## Band gaps of crystals of space group R3

In this example, 6 crystals of space group R3 are compared. Their band gaps were calculated with PBE+D2, using Quantum ESPRESSO. Before these calculations, the crystal structures had been relaxed with PBEsol. The mean atomic mass in the table is not a result of the calculations. It follows directly from the formula.

```
crystal    mean atomic mass (u)  band gap (eV)
Nb3MoO6                   47.07          0.000
V3MoO6                    34.48          0.000
AlIn3O6                   46.74          1.832
Al3GaO6                   24.67          4.868
AlGaIn2S6                 51.87          0.991
InNi2SbO6                 45.00          0.146
```

In this table, band gap and mean atomic mass are not related in any clear way. The table can be split into the 3 crystals that contain aluminium and the rest. The mean band gap is 2.564 eV for the first group and 0.049 eV for the second.

It should be remembered that PBE+D2 usually gives band gaps that are smaller than the measured values.